# On the mean nearest-neighbour distance and density of crystals of two elements

Calculations with PET-OMat-S in UPET 0.3.1 provide the mean nearest-neighbour distance and density of 6 crystals of two elements, which are set out in the table below.

| crystal | structure | mean nearest-neighbour distance (Å) | density (g/cm³) |
|---|---|---|---|
| Ti8C5 | R-3m | 2.116 | 4.5 |
| Cr3Se4 | C2/m | 2.548 | 5.6 |
| Ta2O5 | Pmm2 | 1.948 | 8.2 |
| Ni2Pt | CdI2 type | 2.514 | 13.6 |
| RuW3 | P2/m | 2.710 | 17.3 |
| Ir2Ru | Amm2 | 2.697 | 18.8 |

Within this set, RuW3 has the largest mean nearest-neighbour distance, at 2.710 Å, whereas Ta2O5 has the smallest mean nearest-neighbour distance, at 1.948 Å. The mean nearest-neighbour distance and the density broadly move together in this set, so that crystals with a larger mean nearest-neighbour distance mostly show a higher density as well. The comparison between Ti8C5 and Ta2O5 does not fit this picture. The mean nearest-neighbour distance of Ti8C5 is 2.116 Å, larger than the 1.948 Å of Ta2O5, but the density of Ti8C5 is lower, at 4.5 g/cm³ compared with 8.2 g/cm³.